Calculations with PBE in VASP give the effective hole mass, formation energy, volume per atom and density listed below for 10 crystals of four elements.

```
crystal      structure  hole mass (mₑ)  formation energy (eV/atom)  volume per atom (Å³)  density (g/cm³)
AlGaBi2O6           R3            1.83                       -1.78                  12.0             8.43
Li4Ta3NbO12         R3            2.77                       -2.70                  10.8             6.55
Sc2ZrPbO6          R32            3.41                       -2.82                  13.2             6.09
LaBeSbO         P4/nmm            0.27                       -1.68                  20.0             5.93
GaAgSeS             Pc            0.22                       -0.47                  23.9             5.02
NaAgPdH4      P4_2/mmc            1.31                       -0.02                  11.8             4.87
Al2In4As3P3         Cm            0.11                       -0.31                  25.9             4.44
Na2CuAgI4        P-42m            1.22                       -0.80                  38.1             3.95
ScAl3Ga4S12         R3            1.08                       -0.84                  18.6             3.52
Li4ZrS3O        Cmc2_1            1.22                       -1.62                  17.7             2.40
```

In most cases, the crystals with a larger volume per atom are those with a smaller effective hole mass. The tendency does not hold for every pair. For Na2CuAgI4, the volume per atom is larger than for LaBeSbO (38.1 Å³ and 20.0 Å³), but the effective hole mass is larger (1.22 mₑ and 0.27 mₑ). The largest volume per atom in the table belongs to Na2CuAgI4, at 38.1 Å³, and the smallest to Li4Ta3NbO12, at 10.8 Å³.